Crystals of space group I-43d that contain antimony: lattice parameter a and formation energy

The lattice parameter a and formation energy given here for 9 crystals of space group I-43d that contain antimony were calculated, with PBE as the method and VASP 6.6.1 as the code.

| crystal | a (Å) | formation energy (eV/atom) |
|---|---|---|
| Si3Sb4O12 | 10.446 | -2.03 |
| Y3Ni3Sb4 | 9.487 | -0.81 |
| Ho3Ni3Sb4 | 9.453 | -0.79 |
| Er3Ni3Sb4 | 9.435 | -0.79 |
| Zr3Ni3Sb4 | 9.124 | -0.66 |
| La3Co3Sb4 | 9.781 | -0.65 |
| Lu3Co3Sb4 | 9.381 | -0.58 |
| Hf3Co3Sb4 | 9.095 | -0.45 |
| Si3Sb4 | 9.153 | 0.34 |

Si3Sb4O12 has the largest lattice parameter a in the table, 10.446 Å, and Hf3Co3Sb4 the smallest, 9.095 Å. In most cases, the crystal with the larger lattice parameter a has the lower formation energy. An example that does not fit is La3Co3Sb4, whose lattice parameter a (9.781 Å) is larger than that of Er3Ni3Sb4 (9.435 Å), although its formation energy (-0.65 eV/atom) is higher than that of Er3Ni3Sb4 (-0.79 eV/atom). Comparing Lu3Co3Sb4 with Zr3Ni3Sb4 gives another case of this kind. The lattice parameter a is larger for Lu3Co3Sb4, 9.381 Å against 9.124 Å for Zr3Ni3Sb4, but the formation energy of Lu3Co3Sb4, at -0.58 eV/atom, is higher than the -0.66 eV/atom found for Zr3Ni3Sb4. Compare Zr3Ni3Sb4 (lattice parameter a 9.124 Å, formation energy -0.66 eV/atom) with Si3Sb4 (lattice parameter a 9.153 Å, formation energy 0.34 eV/atom): close in the first, clearly apart in the second.